Table of band gap, effective electron mass and mean nearest-neighbour distance for crystals with the spinel structure that contain sulfur

For 6 crystals with the spinel structure that contain sulfur, this entry gives band gap, effective electron mass and mean nearest-neighbour distance as obtained from LDA calculations in VASP.

| crystal | band gap (eV) | electron mass (mₑ) | mean nearest-neighbour distance (Å) |
|---|---|---|---|
| In2CdS4 | 1.2 | 0.112 | 2.528 |
| Lu2CdS4 | 0.8 | 0.202 | 2.537 |
| Y2CdS4 | 0.9 | 0.213 | 2.565 |
| Sc2CdS4 | 0.7 | 0.226 | 2.494 |
| CaCo2S4 | 0.7 | 0.579 | 2.302 |
| MgCo2S4 | 0.6 | 0.594 | 2.254 |

Crystals with a larger band gap tend to have a larger mean nearest-neighbour distance as well. Compared with Lu2CdS4, In2CdS4 has a larger band gap, 1.2 eV against 0.8 eV. Even so, its mean nearest-neighbour distance of 2.528 Å is smaller than that of Lu2CdS4, 2.537 Å.